Listed here are 15 point defects in crystals that contain scandium with their maximum shift of a host atom and defect formation energy, each obtained from a MACE-MPA-0+D3(BJ) calculation in MACE 0.3.16.

```
crystal    crystal structure                                                                   defect  max. shift of a host atom (Å)  defect formation energy (eV)
YScAlN3                 P3m1                       N vacancy (next to 3 Sc and 3 Y), cell of 23 atoms                          0.074                          3.82
ScAlN2                  R-3m     Sc vacancy, +2% biaxial strain in the (0001) plane, cell of 31 atoms                          0.106                          8.18
Sc3In2N5                C2/m                      N vacancy (next to 3 In and 3 Sc), cell of 29 atoms                          0.130                          2.32
ScInN2                  Amm2                               In vacancy (site 3 of 3), cell of 23 atoms                          0.134                          3.25
YSc2N3                  Pmmm                                N vacancy (site 1 of 4), cell of 23 atoms                          0.151                          3.47
Y2Sc2AlN5                R3m                                Y vacancy (site 1 of 2), cell of 29 atoms                          0.155                          7.36
ScNbGe2O8                I-4                        Nb-on-Ge antisite (site 2 of 2), cell of 24 atoms                          0.161                         -2.80
ScBiTeO2                Fmm2      Sc vacancy, −2% biaxial strain in the (110) plane, cell of 24 atoms                          0.176                          6.75
ScAl2GaN4                 Pm  H interstitial, +3% biaxial strain in the (010) plane, cell of 33 atoms                          0.200                          0.62
ScInO3                   R32                                             Sc vacancy, cell of 39 atoms                          0.216                         12.90
LaSc3N4                 Cmmm                      N vacancy (next to 2 La and 4 Sc), cell of 31 atoms                          0.230                          2.10
ScNbPb2O6               Amm2                               O vacancy (next to 2 Sc), cell of 29 atoms                          0.447                          4.61
Sc2AlInO6                 R3                                        Sc interstitial, cell of 41 atoms                          0.597                          0.21
LuScSi2O7                 C2                                        Lu interstitial, cell of 34 atoms                          0.741                          2.02
ScAlCl6                   R3                                      Cl-on-Al antisite, cell of 32 atoms                          0.795                          7.51
```

As far as this table goes, knowing the defect formation energy says little about the maximum shift of a host atom. At 0.795 Å, the maximum shift of a host atom of the Cl-on-Al antisite in ScAlCl6 is the largest in the set, while the N vacancy in YScAlN3 comes lowest with 0.074 Å. The 8 crystals that contain nitrogen have a mean maximum shift of a host atom of 0.147 Å, and the others one of 0.448 Å. Each defect is neutral, and its energy is for atoms exchanged with the pure elements.